# Crystals of space group P4/mmm, with computed densities of states near the Fermi level

The table below lists the densities of states near the Fermi level of 10 crystals of space group P4/mmm, as calculated with r2SCAN+rVV10 in VASP. Prior to these calculations, each crystal structure was relaxed with r2SCAN. No calculation is needed for the mean atomic mass, which is determined by the formula of each crystal.

| crystal | DOS within 0.2 eV of the Fermi level (states/eV per atom) | mean atomic mass (u) |
|---|---|---|
| NaCu4Se3 | 0.370 | 64.26 |
| GaPt6As | 0.653 | 164.39 |
| GaPt6Sb | 0.379 | 170.25 |
| Al2PtRh | 0.383 | 87.99 |
| BaSrRu2O6 | 0.248 | 52.31 |
| ZrRuPb2O6 | 0.233 | 70.27 |
| GaPt6Bi | 0.457 | 181.15 |
| Mg2ZnHgO4 | 0.086 | 47.32 |
| TaRuPb2O6 | 0.215 | 79.24 |
| CsCu4Se3 | 0.447 | 78.00 |

Crystals with a higher density of states near the Fermi level are generally found to have a higher mean atomic mass as well, although the trend is not followed in every case. An exception to this is found in NaCu4Se3 and TaRuPb2O6. The density of states near the Fermi level of NaCu4Se3 is higher (0.370 states/eV per atom against 0.215 states/eV per atom), yet its mean atomic mass is lower, at 64.26 u compared with 79.24 u. Although the density of states near the Fermi level is almost equal for GaPt6Sb (0.379 states/eV per atom) and Al2PtRh (0.383 states/eV per atom), a clear difference in mean atomic mass is found, 170.25 u compared with 87.99 u. Along GaPt6As 0.653 states/eV per atom, GaPt6Sb 0.379 states/eV per atom, GaPt6Bi 0.457 states/eV per atom, where one element moves down its group while the rest is kept fixed, the density of states near the Fermi level rises at some steps and falls at others. Whether all of these crystals can actually be made is not shown by calculations of this kind, and some exist only on paper.